Listed are 21 point defects in crystals that contain mercury with their change in volume per atom and distance to the site's neighbours, as calculated by PBE in VASP.

```
crystal     crystal structure                      defect  change in volume (%)  mean distance to neighbours (Å)
CsHgF3       cubic perovskite  La-doped, cell of 35 atoms                   4.0                             2.31
ZnHgSeS                   R3m                    14.3% Cl                   2.5                             2.86
MgZn2HgS4                P3m1  Sb-doped, cell of 32 atoms                   1.9                             2.67
Zn4HgTe5                  R3m                    8.33% Al                   1.5                             2.71
Cd3Hg2Te5                 R3m  Cl-doped, cell of 30 atoms                   1.2                             3.12
Ca2CdHgS4                P3m1  As-doped, cell of 32 atoms                   1.0                             2.76
ZnHgTeS                  Pmm2  Al-doped, cell of 32 atoms                   1.0                             2.49
Cd2HgSeS2                P3m1  As-doped, cell of 36 atoms                   0.7                             2.62
Cd5HgTe3S3               P3m1                    11.1% Bi                   0.3                             2.87
Cd3HgSeS3                P3m1  Al-doped, cell of 32 atoms                  -0.4                             2.33
HgTe              zinc blende                    6.25% Sb                  -0.5                             2.77
Hg4Pt                   Im-3m                       5% Mg                  -0.5                             2.68
ZnHgS2                   P3m1  Al-doped, cell of 36 atoms                  -0.6                             2.29
Mg5Hg3               P6_3/mcm  Ga-doped, cell of 32 atoms                  -0.6                             3.04
Hg5Te3Se2                Imm2                      10% Al                  -0.8                             2.58
Hg2SeS                   P3m1   P-doped, cell of 36 atoms                  -1.0                             2.49
ZnHgSe2                   R3m  Au-doped, cell of 28 atoms                  -1.2                             2.58
Hg2TeSe                  P3m1  Zn-doped, cell of 36 atoms                  -1.3                             2.64
CdHg3Te4                P-43m                    6.25% As                  -1.6                             2.62
Cd5HgTe5S                P3m1   P-doped, cell of 36 atoms                  -2.1                             2.53
Cd3Hg4Te7                 R3m                     14.3% P                  -4.7                             2.64
```

At the ends of the range of the distance to the site's neighbours stand Cl-doped Cd3Hg2Te5 (3.12 Å) and Al-doped ZnHgS2 (2.29 Å). No consistent tendency linking the change in volume per atom to the distance to the site's neighbours is observed in the table.